The surface energy and mean nearest-neighbour distance of 6 films with (001) faces are collected here. Each value is the result of a calculation with PBEsol in the unnamed plane-wave code.

```
crystal	crystal structure	film	surface energy (J/m²)	mean nearest-neighbour distance (Å)
PaCl4(001)	I4_1/amd	5.6 Å	0.1	2.6109
RbReO4(001)	I4_1/a	6.5 Å	0.1	1.9264
Hf2Ta3(001)	C2/m	5.8 Å	2.4	2.7172
ScAs(001)	rock salt	8.1 Å	0.8	2.6615
Fe3Co2(001)	I4/mmm	21.1 Å	3.0	2.4140
ThN(001)	rock salt	10.2 Å	1.3	2.4311
```

Sorted by surface energy, the crystals show no orderly pattern in their mean nearest-neighbour distances.